## Calculated band gap, electron affinity and ionisation energy of films with (110) faces

This section reports the band gap, electron affinity and ionisation energy of 10 films with (110) faces. The values were calculated with GPAW, using HSE06@PBE. The geometries were taken from an earlier relaxation with PBE.

| crystal | crystal structure | film | band gap (eV) | electron affinity (eV) | ionisation energy (eV) |
|---|---|---|---|---|---|
| CaHF(110) | half-Heusler | 7.7 Å | 5.0 | 0.795 | 5.783 |
| CsI(110) | CsCl type | 6.6 Å | 4.3 | 1.389 | 5.682 |
| MgSiN2(110) | I-42d | 9.8 Å | 3.9 | 2.392 | 6.250 |
| Na2Te(110) | antifluorite | 15.5 Å | 2.7 | 2.462 | 5.206 |
| ZnS(110) | zinc blende | 11.6 Å | 3.4 | 3.497 | 6.904 |
| BN(110) | zinc blende | 12.8 Å | 4.0 | 3.604 | 7.590 |
| GaN(110) | – | 8 Å, Ga at the surface | 2.6 | 4.045 | 6.597 |
| SiO2(110) | C222_1 | 13.1 Å | 3.5 | 4.437 | 7.894 |
| SnS2(110) | I-42d | 8.7 Å | 2.6 | 4.736 | 7.356 |
| ZnO(110) | zinc blende | 11.5 Å | 2.6 | 4.867 | 7.477 |

An inverse relation between electron affinity and band gap is observed: a larger electron affinity mostly goes with a smaller band gap. Compare BN(110) and Na2Te(110): the electron affinity is larger for BN(110) (3.604 eV against 2.462 eV), whereas the band gap of BN(110) is larger (4.0 eV against 2.7 eV). This does not follow the tendency. The smallest electron affinity was calculated for CaHF(110), 0.795 eV, whereas ZnO(110) reaches the largest electron affinity in the set, 4.867 eV.